# On the substitution energy and maximum gap near the Fermi level of tin-doped crystals

Collected below are the substitution energy and maximum gap near the Fermi level of 8 tin-doped crystals, obtained from PBEsol calculations carried out with VASP 6.6.1.

```
crystal    crystal structure                             defect  substitution energy (eV)  max. gap near the Fermi level (eV)
SiN2                    Pa-3         Sn-doped, cell of 48 atoms                       4.8                               4.629
SiO2                      P1         Sn-doped, cell of 48 atoms                       4.8                               4.308
AlGa3O6                   Cm         Sn-doped, cell of 30 atoms                       2.9                               1.860
Ga2TeS2               I4_1md         Sn-doped, cell of 30 atoms                       1.5                               0.728
Al2GaInO6                 Cm         Sn-doped, cell of 40 atoms                       1.3                               2.435
FeAsS                 P2_1/c         Sn-doped, cell of 36 atoms                       1.1                               0.686
Al5InSb6                  Pm         Sn-doped, cell of 24 atoms                       1.0                               0.775
Sb2S3                      –  Sn-doped, sheet, cell of 30 atoms                       0.2                               0.790
```

At the upper end of the maximum gap near the Fermi level values stands Sn-doped SiN2 with 4.629 eV. The lower end is held by Sn-doped FeAsS, with 0.686 eV. Broadly speaking, substitution energy and maximum gap near the Fermi level move together: the crystals whose substitution energy is higher mostly show a larger maximum gap near the Fermi level. A comparison of Sn-doped Ga2TeS2 with Sn-doped Sb2S3 runs the other way. With 1.5 eV against 0.2 eV, the substitution energy of Sn-doped Ga2TeS2 is higher, while its maximum gap near the Fermi level, 0.728 eV against 0.790 eV, is smaller. The 3 crystals that contain sulfur have a mean maximum gap near the Fermi level of 0.735 eV, compared with 2.801 eV for the rest.